Calculated minimum direct gaps of crystals of space group Pmn2_1

For 12 crystals of space group Pmn2_1 we tabulate the minimum direct gaps. These are computed results, obtained with HSE06@PBE using GPAW. Structural relaxation was carried out earlier with PBEsol and not repeated for these calculations. The mean atomic mass in the table is not a calculated result. It follows directly from the chemical formula.

```
crystal    mean atomic mass (u)  minimum direct gap (eV)
Al3InN4                   31.47                      3.3
AgAsF4                    43.13                      4.3
BaSrO4                    48.16                      4.7
RuSO                      49.71                      2.9
AlCd2AgS4                 60.99                      2.6
AgBiF4                    65.47                      4.1
ZnAg2SnS4                 66.01                      1.4
GaCd2AgS4                 66.33                      2.2
InCd2AgS4                 71.97                      1.8
CdHgS2                    94.28                      1.2
LiBiTeSe                 105.62                      1.5
OsSnS                    113.67                      1.5
```

For the minimum direct gap, the extremes are BaSrO4 (4.7 eV) and CdHgS2 (1.2 eV), the former being the largest and the latter the smallest. As a general trend, a crystal with a larger minimum direct gap tends to have a lower mean atomic mass. Compare BaSrO4 with Al3InN4. The minimum direct gap is 4.7 eV for BaSrO4 and 3.3 eV for Al3InN4, so BaSrO4 has the larger minimum direct gap, but its mean atomic mass is higher: 48.16 u against 31.47 u. Compare also AgBiF4 with RuSO. Of the two, AgBiF4 has the larger minimum direct gap, 4.1 eV as opposed to 2.9 eV, and yet the higher mean atomic mass, 65.47 u as opposed to 49.71 u. The series AlCd2AgS4 2.6 eV, GaCd2AgS4 2.2 eV, InCd2AgS4 1.8 eV replaces one element by the next one down its group, and the minimum direct gap drops each time. Whether all of these crystals can be made is not something these calculations reveal, and some exist only on paper.